**Crystals that contain nitrogen, band gaps from calculation**

The table lists the calculated band gaps of 12 crystals that contain nitrogen, obtained with vdW-DF-cx in SIESTA 5.4.2. Before these calculations, the structures were relaxed with PBE. Unlike the other quantities, the mean atomic mass is taken from the formula rather than calculated.

| crystal | structure | mean atomic mass (u) | band gap (eV) |
|---|---|---|---|
| HfMoCN | R3m | 75.11 | 0.0 |
| Nb2WCN2 | Ima2 | 68.28 | 0.0 |
| NbAlWN3 | P-62c | 57.62 | 0.0 |
| AlIn5N6 | P31m | 57.09 | 0.2 |
| ZrSi2N4 | Cc | 29.06 | 1.7 |
| Ti3Si3N8 | P-6 | 24.28 | 1.9 |
| Zr3Si3N8 | P-6 | 33.57 | 2.0 |
| AlGa5N6 | P31m | 38.30 | 2.1 |
| Hf3Si3N8 | P-6 | 52.27 | 2.2 |
| Si2GeN4 | Cc | 26.40 | 3.2 |
| AlBN2 | P3m1 | 16.45 | 3.9 |
| AlN | wurtzite | 20.49 | 4.2 |

The band gap increases steadily down the group: Ti3Si3N8 1.9 eV, Zr3Si3N8 2.0 eV, Hf3Si3N8 2.2 eV. The band gap broadly runs against the mean atomic mass: crystals whose mean atomic mass is higher mostly have a smaller band gap. The tendency does not hold for Hf3Si3N8 and ZrSi2N4: the mean atomic mass of Hf3Si3N8 is higher (52.27 u against 29.06 u), while its band gap is larger (2.2 eV against 1.7 eV).